The table below lists the mean nearest-neighbour distance and surface energy I have calculated so far for 10 films that contain phosphorus, using PET-MAD-S 1.6 in UPET.

| crystal | crystal structure | film | mean nearest-neighbour distance (Å) | surface energy (J/m²) |
|---|---|---|---|---|
| WP(100) | Pnma | 8.5 Å | 2.44 | 2.48 |
| Al4PN3(11-20) | P3m1 | 4.9 Å | 1.89 | 1.43 |
| ZnP2(010) | Pna2_1 | 7.6 Å | 2.24 | 1.21 |
| AlP(110) | zinc blende | 7.7 Å | 2.33 | 0.98 |
| In3SbP2(010) | Imm2 | 12.9 Å | 2.59 | 0.72 |
| AlIn3P4(11-20) | P3m1 | 8.1 Å | 2.45 | 0.66 |
| AlInSbP(11-20) | R3m | 8.5 Å | 2.47 | 0.62 |
| AlIn4As4P(11-20) | R3m | 8.6 Å | 2.54 | 0.62 |
| In5Sb3P2(100) | Imm2 | 6.6 Å | 2.63 | 0.55 |
| SnP(110) | I4mm | 13.5 Å | 2.59 | 0.51 |

Broadly, a crystal with a larger mean nearest-neighbour distance has a lower surface energy in these results. The trend does not hold for In3SbP2(010) and AlInSbP(11-20). Although the mean nearest-neighbour distance of In3SbP2(010) is larger (2.59 Å compared with 2.47 Å), its surface energy of 0.72 J/m² is higher than the 0.62 J/m² of AlInSbP(11-20). In5Sb3P2(100) comes out with the largest mean nearest-neighbour distance in the table, 2.63 Å, while the smallest mean nearest-neighbour distance, 1.89 Å, belongs to Al4PN3(11-20).